Formation energy, density and mean nearest-neighbour distance of crystals of space group C2/m that contain tellurium

The table lists formation energy, density and mean nearest-neighbour distance for 7 crystals of space group C2/m that contain tellurium, calculated with PBEsol in VASP. Mean atomic masses are listed for reference. They follow from the formula alone.

| crystal | mean atomic mass (u) | formation energy (eV/atom) | density (g/cm³) | mean nearest-neighbour distance (Å) |
|---|---|---|---|---|
| MnCr2Te4 | 95.6 | -0.1265 | 7.04 | 2.70 |
| Cd6Te3Se2S | 103.9 | -0.3480 | 7.10 | 2.83 |
| Mg3Te2Se | 67.8 | -0.9467 | 4.72 | 2.83 |
| Pb2TeS | 143.5 | -0.4252 | 8.10 | 2.98 |
| GeBiSbTe4 | 130.5 | -0.0164 | 7.32 | 2.99 |
| K2BiSbTe4 | 114.9 | -0.5522 | 5.39 | 3.19 |
| Cs2BiSbTe4 | 138.4 | -0.5635 | 5.90 | 3.26 |

The highest formation energy in the table belongs to GeBiSbTe4, at -0.0164 eV/atom. At the other end is Mg3Te2Se, with -0.9467 eV/atom. The formation energy and the density tend to rise together: a higher formation energy usually comes with a higher density. MnCr2Te4 and Pb2TeS go against this. The formation energy is -0.1265 eV/atom for MnCr2Te4 and -0.4252 eV/atom for Pb2TeS, while the density is 7.04 g/cm³ for MnCr2Te4 and 8.10 g/cm³ for Pb2TeS, so MnCr2Te4 has the lower density despite its higher formation energy.